Calculated distance to the site's neighbours, density of states near the Fermi level and change in volume per atom of point defects in crystals that contain silver

The distance to the site's neighbours, density of states near the Fermi level and change in volume per atom given here for 19 point defects in crystals that contain silver are calculated values (r2SCAN, the unnamed code).

```
crystal,crystal structure,defect,mean distance to neighbours (Å),DOS within 0.4 eV of the Fermi level (states/eV per atom),change in volume (%)
Ag5Pb2O6,P-31m,"Ga-doped, cell of 26 atoms",2.0337,0.06,-5.353
Ag3BiTe4,C2/m,"S-doped, cell of 24 atoms",2.8515,0.41,-2.481
In4CuAg,I422,"Ni-doped, cell of 24 atoms",2.8120,0.37,-0.878
AgPt3,Cu3Au type,16.7% Ga,2.8010,0.53,-0.687
AgAu2Pt3,C2,8.33% Li,2.8125,0.65,-0.638
In4Ag3,Amm2,6.25% Cd,3.0955,0.32,-0.465
ScAgGe,P-62m,"Ga-doped, cell of 54 atoms",2.7186,0.22,-0.013
CuAg5Sn2,Pm,"20% Au, +0.8% biaxial strain in the (001) plane",2.9481,0.26,0.022
NiCu2Ag,P2_1/m,12.5% Li,2.5761,0.56,0.463
Cu3Ag3Sn2,Pmm2,"8.33% Cd, −0.75% biaxial strain in the (100) plane",2.8941,0.26,0.746
ZrAg,P4/nmm,"In-doped, cell of 32 atoms",3.1616,0.51,0.847
AlCd2AgTe4,Pmm2,"I-doped, cell of 32 atoms",3.1349,0.08,1.559
In3Ag5,P-3m1,"Pb-doped, cell of 32 atoms",3.0362,0.33,1.567
Al4CoAg,R-3m,"Zn-doped, cell of 24 atoms",2.5829,0.44,1.835
CuAg2Sn,Pmm2,25% Au,2.9523,0.25,2.248
InAg3,Cu3Au type,"Pb-doped, cell of 32 atoms",3.0793,0.29,2.599
In4Ag3Sb,Pm,16.7% Pb,3.1688,0.35,4.322
Al2CuAg,P-6m2,25% In,2.9107,0.34,4.343
Ag5HgSn2,Pm,10% Pb,3.2290,0.32,6.936
```

In this set of crystals, the density of states near the Fermi level does not follow the distance to the site's neighbours in any clear way. The highest density of states near the Fermi level in the table is found for AgAu2Pt3 with 8.33% Li, with 0.65 states/eV per atom. The lowest density of states near the Fermi level is that of Ga-doped Ag5Pb2O6, with 0.06 states/eV per atom. Although the distance to the site's neighbours of I-doped AlCd2AgTe4 (3.1349 Å) is close to that of In4Ag3Sb with 16.7% Pb (3.1688 Å), their density of states near the Fermi level differs markedly: 0.08 states/eV per atom against 0.35 states/eV per atom.